The table below lists 14 elemental crystals with their volume per atom and density, all calculated with PBEsol+D3 in GPAW 26.7.0.

| crystal | volume per atom (Å³) | density (g/cm³) |
|---|---|---|
| Ga (Cmcm) | 19.6 | 5.90 |
| Cu (I4/mmm) | 11.0 | 9.61 |
| C (C2/m) | 8.4 | 2.37 |
| C (P6_3/mmc) | 5.6 | 3.57 |
| In (fcc) | 24.7 | 7.71 |
| Sr (fcc) | 51.2 | 2.84 |
| Ta (hcp) | 17.7 | 16.99 |
| Au (hcp) | 16.8 | 19.46 |
| Sb (Pm-3m) | 28.4 | 7.13 |
| Ge (Cmcm) | 17.9 | 6.73 |
| Ge (Ia-3) | 20.8 | 5.80 |
| Au (bcc) | 17.1 | 19.18 |
| Au (Cmcm) | 16.9 | 19.38 |
| Zr (hcp) | 21.7 | 6.98 |

Knowing the volume per atom of a crystal here tells us little about its density. To obtain the density in g/cm³, take the mean atomic mass in u, divide it by the volume per atom in Å³, and multiply by 1.6605. Among these crystals, Sr has the largest volume per atom, at 51.2 Å³, and C (P6_3/mmc) the smallest volume per atom, at 5.6 Å³.